We calculated the elastic constant C13 and volume per atom of 10 crystals that contain gallium with SevenNet-l3i5 in SevenNet 0.13.0, and the table summarizes the results.

| crystal | structure | C13 (GPa) | volume per atom (Å³) |
|---|---|---|---|
| GaWN2 | P6_3/mmc | 378.9 | 10.7 |
| AlGa2N3 | I-4m2 | 142.6 | 11.4 |
| Ga2Ru | P4/mmm | 104.9 | 17.1 |
| Zn2Ga2O5 | P6_3/mmc | 102.1 | 11.4 |
| Al5GaN6 | R3 | 100.3 | 10.8 |
| ScGaIn2O6 | P-6m2 | 99.3 | 12.6 |
| Sc2GaInO6 | P-3m1 | 82.5 | 12.6 |
| Ga4AgPt | P4/mmm | 60.0 | 19.7 |
| GaB3Sb2P2 | R3m | 45.6 | 16.8 |
| GaInAsN | R3m | 42.2 | 19.6 |

The volume per atom is largest for Ga4AgPt (19.7 Å³) and smallest for GaWN2 (10.7 Å³). The elastic constant C13 and the volume per atom tend to move in opposite directions here: a higher elastic constant C13 usually comes with a smaller volume per atom. The trend does not hold for Ga2Ru and ScGaIn2O6. The elastic constant C13 is 104.9 GPa for Ga2Ru and 99.3 GPa for ScGaIn2O6, while the volume per atom is 17.1 Å³ and 12.6 Å³ respectively, so the volume per atom of Ga2Ru is larger.